# Calculated formation energy, effective electron mass and volume per atom for crystals that contain nitrogen

Using VASP and PBE, we determined the formation energy, effective electron mass and volume per atom of 9 crystals that contain nitrogen. The table summarizes these results. Unlike the other columns, the mean atomic mass was derived from the formula rather than calculated.

```
crystal       structure  formation energy (eV/atom)  mean atomic mass (u)  electron mass (mₑ)  volume per atom (Å³)
Al4GaN5            C2/m                     -0.9700                 24.77               0.401                   8.7
Al5InN6              Pm                     -1.0911                 27.81               0.261                  11.5
Mg4SiGe2SnN8         P1                     -0.6577                 31.33               0.256                  12.3
ScAl2Ga3N6           Cm                     -0.9361                 32.68               0.241                  11.8
Al3Ga2InN6           Pm                     -0.7914                 34.94               0.209                  11.8
Al3In5N8           P3m1                     -0.3541                 47.94               0.080                  14.0
Hf2SiGe3N8           Pm                     -0.6067                 51.07               0.339                  13.8
SiGePbN4             Pm                      0.1286                 51.99               0.249                  13.7
NbN              I4_1md                     -1.1465                 53.46               0.496                  10.9
```

Of the crystals listed, SiGePbN4 had the highest formation energy (0.1286 eV/atom) and NbN the lowest (-1.1465 eV/atom). A larger volume per atom was, as a rule, accompanied by a higher formation energy. The comparison of Al5InN6 with Al4GaN5 ran counter to this: a volume per atom of 11.5 Å³ against 8.7 Å³ came with a formation energy of -1.0911 eV/atom against -0.9700 eV/atom, so the formation energy of Al5InN6 was lower. A close match in volume per atom between Hf2SiGe3N8 (13.8 Å³) and SiGePbN4 (13.7 Å³) was not reflected in the formation energy, which was -0.6067 eV/atom and 0.1286 eV/atom, respectively. A mean formation energy of -0.3786 eV/atom was found for the 3 crystals that contain germanium, and one of -0.8815 eV/atom for the rest. The densities reported here were probably slightly too low, since PBE usually yields volumes slightly larger than measured. These results did not indicate whether all listed crystals are accessible in practice, and some of them have been described only on paper.